Calculations with PBEsol, carried out in GPAW, provide the density, lattice parameter a, transverse speed of sound and elastic constant C33 of the 12 crystals of space group R-3c listed in the table below.

```
crystal  density (g/cm³)  a (Å)  transverse speed of sound (km/s)  C33 (GPa)
AlBO3              3.564   4.48                              6.31      325.8
NbAl5              3.918   5.02                              4.72      272.4
AlF3               3.155   4.93                              4.40      165.7
CdGeO3             7.452   5.27                              3.61      320.3
GaF3               4.451   4.96                              3.16      128.6
LuBO3              6.922   4.92                              3.09      173.4
ZnSiO3             4.431   5.03                              3.09      147.8
CdCS3              3.760   5.98                              2.25       55.0
ZrHgS3             5.828   6.60                              2.14       95.3
InF3               4.767   5.34                              2.06       63.1
LuBSe3             5.946   6.39                              2.03       62.8
CdSe3C             5.282   6.30                              1.67       46.0
```

Of the crystals in the table, AlBO3 has the highest elastic constant C33 (325.8 GPa) and CdSe3C the lowest (46.0 GPa). Crystals with a higher elastic constant C33 tend to have a higher transverse speed of sound as well, although the relation is not strict. InF3 departs from this tendency: its elastic constant C33 is higher than that of CdCS3 (63.1 GPa against 55.0 GPa), yet its transverse speed of sound is lower (2.06 km/s against 2.25 km/s).